This table summarises the Young's modulus and elastic constant C12 of 9 crystals that contain tantalum. Each value comes from a PBE calculation run in GPAW.

<table>
<tr><th>crystal</th><th>structure</th><th>Young's modulus (GPa)</th><th>C12 (GPa)</th></tr>
<tr><td>TaNbC2</td><td>P-6m2</td><td>312</td><td>172.32</td></tr>
<tr><td>TaAlFe2</td><td>Heusler</td><td>346</td><td>130.27</td></tr>
<tr><td>Ta3NbC4</td><td>P4/mmm</td><td>559</td><td>243.40</td></tr>
<tr><td>TaNbAl2Fe4</td><td>R-3m</td><td>334</td><td>127.58</td></tr>
<tr><td>CaTa2O6</td><td>Fm-3m</td><td>275</td><td>73.49</td></tr>
<tr><td>LiTaRu2</td><td>Heusler</td><td>182</td><td>142.54</td></tr>
<tr><td>TaNbN2</td><td>P-6m2</td><td>523</td><td>208.25</td></tr>
<tr><td>Ta2VC3</td><td>P-3m1</td><td>506</td><td>156.85</td></tr>
<tr><td>TaSiC2</td><td>P-4m2</td><td>167</td><td>90.26</td></tr>
</table>

The Young's modulus and the elastic constant C12 broadly move together: crystals with a higher Young's modulus mostly show a higher elastic constant C12. TaAlFe2 and TaNbC2 go against this tendency. TaAlFe2 has the higher Young's modulus (346 GPa against 312 GPa), yet its elastic constant C12 is lower (130.27 GPa against 172.32 GPa). A second departure from the trend is found for TaNbAl2Fe4 and LiTaRu2. Although the Young's modulus of TaNbAl2Fe4 is higher (334 GPa compared with 182 GPa), its elastic constant C12 is lower, at 127.58 GPa against 142.54 GPa for LiTaRu2. At 559 GPa, the Young's modulus of Ta3NbC4 is the highest in the set. At the other end, TaSiC2 has a Young's modulus of 167 GPa.